### Results for crystals that contain selenium: band gaps

For 9 crystals that contain selenium, the band gaps were calculated with PBE+D3 using Quantum ESPRESSO 7.5, and the results are given below. A prior relaxation with PBE+D3(BJ) provided the crystal structures for these calculations. The column for mean atomic mass is derived from the formula alone. With PBE+D3, calculated band gaps usually come out smaller than measured values.

```
crystal            band gap (eV)  mean atomic mass (u)
Ga3InSe4 (P3m1)             0.53                  80.0
SnSeS (C2/m)                0.71                  76.6
Ga2In2SeS3 (P3m1)           0.76                  68.0
BiSbTe2Se (P2/m)            0.00                 133.0
Ga3InSe3S (P3m1)            0.72                  74.1
Cd3SeS2 (P-3m1)             0.00                  80.1
Ga2Tl2SeS3 (P3m1)           0.00                  90.4
Bi2Se (P-3m1)               0.00                 165.6
Li2Be2SeC (P4mm)            1.18                  20.5
```

Where the mean atomic mass is higher, the band gap is usually smaller. With 80.0 u and 80.1 u, the mean atomic mass of Ga3InSe4 and Cd3SeS2 is almost equal. Their band gap differs clearly, 0.53 eV for Ga3InSe4 and 0.00 eV for Cd3SeS2.